# Table of defect formation energy, outward shift of the neighbours, gap between filled and empty levels and maximum shift of a host atom for oxygen vacancies

I ran PBE calculations in VASP 6.6.1 for 16 oxygen vacancies, and the table collects their defect formation energy, outward shift of the neighbours, gap between filled and empty levels and maximum shift of a host atom.

```json
[
  {"crystal": "V2O5", "crystal structure": "Pnma", "defect": "O vacancy (site 1 of 4), cell of 27 atoms", "defect formation energy (eV)": 2.11, "mean outward shift of neighbours (Å)": 1.200, "gap between filled and empty levels (eV)": 0.000, "max. shift of a host atom (Å)": 1.3},
  {"crystal": "Li2TaNbO6", "crystal structure": "Amm2", "defect": "O vacancy (next to 2 Li and 1 Ta), cell of 29 atoms", "defect formation energy (eV)": 5.40, "mean outward shift of neighbours (Å)": 0.546, "gap between filled and empty levels (eV)": 1.079, "max. shift of a host atom (Å)": 0.7},
  {"crystal": "HfTi2GeO8", "crystal structure": "P2/m", "defect": "O vacancy (next to 1 Hf and 2 Ti), cell of 23 atoms", "defect formation energy (eV)": 5.29, "mean outward shift of neighbours (Å)": 0.266, "gap between filled and empty levels (eV)": 0.133, "max. shift of a host atom (Å)": 0.3},
  {"crystal": "Ga3InO6", "crystal structure": "Cm", "defect": "O vacancy (site 4 of 6), cell of 29 atoms", "defect formation energy (eV)": 4.07, "mean outward shift of neighbours (Å)": 0.060, "gap between filled and empty levels (eV)": 0.773, "max. shift of a host atom (Å)": 0.2},
  {"crystal": "Mg5ZnO6", "crystal structure": "C2/m", "defect": "O vacancy (next to 6 Mg), cell of 23 atoms", "defect formation energy (eV)": 6.66, "mean outward shift of neighbours (Å)": 0.013, "gap between filled and empty levels (eV)": 1.418, "max. shift of a host atom (Å)": 0.0},
  {"crystal": "Ta2Cd2O7", "crystal structure": "Fd-3m", "defect": "O vacancy (4-fold site), cell of 43 atoms", "defect formation energy (eV)": 3.52, "mean outward shift of neighbours (Å)": -0.014, "gap between filled and empty levels (eV)": 0.933, "max. shift of a host atom (Å)": 0.0},
  {"crystal": "Zn2Ga3InO8", "crystal structure": "R-3m", "defect": "O vacancy (next to 3 Ga and 1 Zn), cell of 27 atoms", "defect formation energy (eV)": 4.80, "mean outward shift of neighbours (Å)": -0.021, "gap between filled and empty levels (eV)": 0.277, "max. shift of a host atom (Å)": 0.1},
  {"crystal": "Mg2ZnCdO4", "crystal structure": "Pm", "defect": "O vacancy (next to 1 Cd, 1 Mg and 2 Zn), cell of 31 atoms", "defect formation energy (eV)": 3.37, "mean outward shift of neighbours (Å)": -0.069, "gap between filled and empty levels (eV)": 1.666, "max. shift of a host atom (Å)": 0.5},
  {"crystal": "MgZnO2", "crystal structure": "R3m", "defect": "O vacancy (next to 1 Mg and 3 Zn), +3% biaxial strain in the (0001) plane, cell of 27 atoms", "defect formation energy (eV)": 4.36, "mean outward shift of neighbours (Å)": -0.075, "gap between filled and empty levels (eV)": 1.630, "max. shift of a host atom (Å)": 0.1},
  {"crystal": "MgZn7O8", "crystal structure": "Pm", "defect": "O vacancy (site 2 of 8), cell of 31 atoms", "defect formation energy (eV)": 4.17, "mean outward shift of neighbours (Å)": -0.133, "gap between filled and empty levels (eV)": 1.586, "max. shift of a host atom (Å)": 0.3},
  {"crystal": "LiO", "crystal structure": "P6_3/mmc", "defect": "O vacancy, cell of 31 atoms", "defect formation energy (eV)": 0.76, "mean outward shift of neighbours (Å)": -0.149, "gap between filled and empty levels (eV)": 2.206, "max. shift of a host atom (Å)": 0.2},
  {"crystal": "Mg3Zn4CdO8", "crystal structure": "Pm", "defect": "O vacancy (site 4 of 6), cell of 31 atoms", "defect formation energy (eV)": 3.54, "mean outward shift of neighbours (Å)": -0.151, "gap between filled and empty levels (eV)": 1.876, "max. shift of a host atom (Å)": 0.4},
  {"crystal": "SiGeO4", "crystal structure": "Cmmm", "defect": "O vacancy (next to 1 Ge and 2 Si), cell of 23 atoms", "defect formation energy (eV)": 4.36, "mean outward shift of neighbours (Å)": -0.171, "gap between filled and empty levels (eV)": 2.988, "max. shift of a host atom (Å)": 0.7},
  {"crystal": "MgZn4O5", "crystal structure": "R3m", "defect": "O vacancy (site 3 of 5), cell of 29 atoms", "defect formation energy (eV)": 3.73, "mean outward shift of neighbours (Å)": -0.183, "gap between filled and empty levels (eV)": 1.195, "max. shift of a host atom (Å)": 0.3},
  {"crystal": "Zr2SiGeO8", "crystal structure": "I-4", "defect": "O vacancy (next to 1 Si), cell of 23 atoms", "defect formation energy (eV)": 5.64, "mean outward shift of neighbours (Å)": -0.199, "gap between filled and empty levels (eV)": 1.962, "max. shift of a host atom (Å)": 0.2},
  {"crystal": "ZnCdW2O8", "crystal structure": "P2", "defect": "O vacancy (site 2 of 4), cell of 23 atoms", "defect formation energy (eV)": 4.04, "mean outward shift of neighbours (Å)": -0.232, "gap between filled and empty levels (eV)": 1.453, "max. shift of a host atom (Å)": 0.9}
]
```

Outward shift of the neighbours ranges from -0.232 Å for the O vacancy in ZnCdW2O8 up to 1.200 Å for the O vacancy in V2O5. Sorting by gap between filled and empty levels puts the crystals roughly, but not exactly, in order of falling outward shift of the neighbours. One exception is the O vacancy in Mg2ZnCdO4: its gap between filled and empty levels is larger than that of the O vacancy in MgZn4O5 (1.666 eV against 1.195 eV), yet its outward shift of the neighbours is larger (-0.069 Å against -0.183 Å).

All defects here are neutral. Their energies refer to exchanging atoms with the pure elements.